Calculations with PW91 in VASP were carried out for 6 crystals of space group C2/m. The resulting band gaps are summarized in the table. Prior to these calculations, the structures were relaxed with r2SCAN. It should be kept in mind that the mean atomic mass follows from the formula and is not a calculated result.

| crystal | mean atomic mass (u) | band gap (eV) |
|---|---|---|
| LaScO3 | 46.37 | 3.0 |
| Ti2AlN3 | 27.46 | 0.0 |
| Pb5SeS4 | 124.32 | 0.4 |
| YScGa6N8 | 41.52 | 0.0 |
| Y2AlN3 | 41.14 | 0.6 |
| LuScGa6N8 | 46.89 | 0.0 |

When the crystals are compared by band gap, no consistent pattern in the mean atomic mass emerges.

Band gaps obtained with PW91 usually fall below the measured values.